None of the numbers in this table were measured. They are the lattice parameters c of 6 crystals of space group P6_222, computed with WC in SIESTA 5.4.2. Only the mean atomic mass does not come from the calculations, since it is determined by the formula.

```
crystal  mean atomic mass (u)   c (Å)
SnO2                       50  6.6546
WSi2                       80  6.6234
MoSi2                      51  6.5920
TiO2                       27  6.3010
GeO2                       35  5.9715
SiO2                       20  5.5618
```

The lattice parameter c and the mean atomic mass are broadly linked, in that crystals with a larger lattice parameter c mostly show a higher mean atomic mass. The tendency does not hold everywhere. Compared with WSi2, SnO2 has a larger lattice parameter c (6.6546 Å against 6.6234 Å) but a lower mean atomic mass (50 u against 80 u). The crystals WSi2 and MoSi2 have nearly the same lattice parameter c, 6.6234 Å and 6.5920 Å, yet their mean atomic mass differs clearly: 80 u against 51 u. In the series SiO2 5.5618 Å, GeO2 5.9715 Å, SnO2 6.6546 Å, only one element changes, moving down a group of the periodic table, and the lattice parameter c rises at every step.